### Formation energy, volume per atom and maximum zone-centre phonon frequency without LO shift for a set of crystals that contain tungsten

For 14 crystals that contain tungsten, the table shows the formation energy, volume per atom and maximum zone-centre phonon frequency without LO shift. These were obtained from PBEsol calculations in the unnamed plane-wave code.

| crystal | formation energy (eV/atom) | volume per atom (Å³) | max. phonon at Γ, no LO shift (cm⁻¹) |
|---|---|---|---|
| AgPtW2 (Pmm2) | 0.203 | 15.401 | 209.89 |
| W3Ge4 (I4/mmm) | -0.022 | 14.959 | 265.26 |
| Ru6WMo (P-6m2) | -0.063 | 13.829 | 243.67 |
| Ta5W4Mo (P4/mmm) | -0.123 | 16.459 | 230.85 |
| TiCuIrW (P4mm) | -0.148 | 14.266 | 276.22 |
| AlNi2W (Heusler) | -0.164 | 12.508 | 309.90 |
| Ta2PtW (P4/mmm) | -0.281 | 16.423 | 190.07 |
| Ta2NbAl12W (Pmmm) | -0.299 | 15.405 | 382.32 |
| W2MoSi4Ge2 (Fmm2) | -0.346 | 13.853 | 417.00 |
| TaNb2WC2 (P3m1) | -0.486 | 13.360 | 661.57 |
| VW2N3 (R32) | -0.727 | 9.513 | 612.85 |
| Ta2WMoN4 (Pmm2) | -0.857 | 10.301 | 604.90 |
| Nb4WC2N3 (P-6m2) | -0.909 | 10.688 | 724.98 |
| WMoO6 (P4/mmm) | -2.034 | 13.652 | 992.85 |

The maximum zone-centre phonon frequency without LO shift ranges from 190.07 cm⁻¹ for Ta2PtW to 992.85 cm⁻¹ for WMoO6. As a tendency, the formation energy is lower in crystals whose maximum zone-centre phonon frequency without LO shift is higher. This does not hold for every pair. The tendency fails for W3Ge4 and Ta2PtW. Of the two, W3Ge4 has the higher maximum zone-centre phonon frequency without LO shift, with 265.26 cm⁻¹ against 190.07 cm⁻¹. But the formation energy of W3Ge4 is higher: -0.022 eV/atom against -0.281 eV/atom. If only the 3 crystals that contain nitrogen are counted, the mean maximum zone-centre phonon frequency without LO shift is 647.58 cm⁻¹. The other crystals give a mean of 379.96 cm⁻¹.

Some of these crystals exist only on paper. Calculations like these do not show whether they can be made.